Computed surface energy and work function of films with (001) faces

This table gives calculated values of the surface energy and work function for 14 films with (001) faces. The calculations used r2SCAN+SOC and were carried out in the unnamed plane-wave code.

```
crystal        crystal structure    film  surface energy (J/m²)  work function (eV)
ZrN(001)               rock salt   9.1 Å                  1.617                 1.9
Hf2TiCN2(001)             I4/mmm   6.9 Å                  1.207                 2.2
HfTi4N4(001)                I4/m   4.2 Å                  1.625                 2.7
Nb(001)                      bcc  14.7 Å                  2.437                 3.5
Ta4NbC4(001)                I4/m   6.7 Å                  1.889                 3.5
HfTa2C3(001)              I4/mmm  13.5 Å                  1.746                 3.6
Nb2W(001)                 I4/mmm  19.4 Å                  2.606                 3.8
HfC(001)               rock salt  11.6 Å                  1.878                 4.1
InTe(001)              rock salt  18.9 Å                  0.257                 4.4
CaRu4Sn6(001)              I-42m   4.9 Å                  1.423                 4.5
Cu3Sn(001)                  Pmmn  14.3 Å                  0.889                 4.6
ThB12(001)                 Fm-3m   3.8 Å                  3.389                 5.0
Pd(001)                      fcc  17.6 Å                  1.754                 5.1
Pt(001)                      fcc   3.9 Å                  2.076                 5.8
```

The values given here reveal no systematic dependence of the surface energy on the work function. The 3 crystals that contain nitrogen have a mean work function of 2.3 eV, while the remaining crystals have a mean of 4.4 eV. The values of the work function span the interval between 1.9 eV, found for ZrN(001), and 5.8 eV, found for Pt(001).